# Crystals that contain gallium: calculated minimum direct gaps

For 6 crystals that contain gallium, the minimum direct gaps were calculated with LDA using CP2K, and the values are given below. All calculations were performed on structures previously relaxed with PBE. The values of mean atomic mass were obtained from the formula, not from the calculations.

| crystal | structure | mean atomic mass (u) | minimum direct gap (eV) |
|---|---|---|---|
| Ga3In5O12 | P1 | 48.76 | 1.05 |
| Ga2O3 | R-3c | 37.49 | 2.43 |
| Sc3GaN4 | I4/mmm | 32.58 | 0.47 |
| AlGa2P3 | Imm2 | 43.23 | 1.73 |
| Ga2InN3 | P6_3mc | 49.38 | 0.44 |
| GaAl3N4 | P6_3mc | 25.84 | 3.42 |

A tendency is seen for the minimum direct gap to fall as the mean atomic mass rises: a higher mean atomic mass mostly goes with a smaller minimum direct gap. Against the trend, a higher mean atomic mass is found for AlGa2P3 than for Sc3GaN4 (43.23 u and 32.58 u), whereas the minimum direct gap of AlGa2P3 is larger: 1.73 eV, compared with 0.47 eV.